We calculated the band gaps of 15 crystals that contain zinc with revPBE as implemented in Quantum ESPRESSO 7.5, and the table that follows reports the values obtained. The structures used here were not relaxed in the present calculations but had previously been relaxed with PBE. No calculation was needed for the mean atomic mass, which is obtained directly from the chemical formula.

```
crystal,band gap (eV),mean atomic mass (u)
LiNbZnO4 (P4_322),4.0,33
Sc2Zn2O5 (P6_3/mmc),2.7,33
Y2ZnO4 (R3m),2.4,44
Mg2Zn4SeS5 (P3m1),1.9,46
MgZnO2 (P3m1),1.9,30
ZnCr2O4 (I4_1/amd),1.3,33
MgZn2Te3 (P3m1),1.3,90
Zn2In2O5 (P6_3/mmc),0.9,49
ZnCd3Se3S (Pm),0.8,84
Zn3Cd3Te2Se2S2 (Pc),0.7,84
Zn3Cd3Te2Se2S2 (Pm),0.6,84
Zn2CdO3 (Imm2),0.3,49
ZnCdO2 (P4/mmm),0.0,52
ZnHgTeS (P-4m2),0.0,106
ZnCdSnO3 (Imm2),0.0,57
```

The mean band gap amounts to 0.4 eV among the 6 crystals that contain cadmium and to 1.8 eV among the remaining ones. The mean atomic mass and the band gap broadly move in opposite directions, so that crystals whose mean atomic mass is higher usually have a smaller band gap. An exception to the trend appears when MgZn2Te3 is compared with Zn2CdO3. The mean atomic mass of MgZn2Te3, 90 u, is higher than that of Zn2CdO3, 49 u, and still its band gap is larger, 1.3 eV against 0.3 eV.